Mean nearest-neighbour distance and transverse speed of sound of crystals of space group P-4m2

The following table gives the mean nearest-neighbour distance and transverse speed of sound of 6 crystals of space group P-4m2, as calculated with SG4 in VASP.

```
crystal	mean nearest-neighbour distance (Å)	transverse speed of sound (km/s)
In2SbAs	2.6988	1.960
AlAgTe2	2.6669	1.672
Hg2SeS	2.5836	1.336
Ga3CuP2Te2	2.4289	2.548
Ga3CuP2Se2	2.3579	2.776
Ga3CuP2S2	2.3072	3.122
```

In most cases, a larger mean nearest-neighbour distance was accompanied by a lower transverse speed of sound. An exception to this tendency was In2SbAs: its mean nearest-neighbour distance was larger than that of Hg2SeS (2.6988 Å against 2.5836 Å), yet its transverse speed of sound was higher (1.960 km/s against 1.336 km/s).

The series Ga3CuP2S2 2.3072 Å, Ga3CuP2Se2 2.3579 Å, Ga3CuP2Te2 2.4289 Å showed a mean nearest-neighbour distance that rose with each step down the group. Among these crystals, Ga3CuP2S2 had the smallest mean nearest-neighbour distance (2.3072 Å) and In2SbAs the largest (2.6988 Å).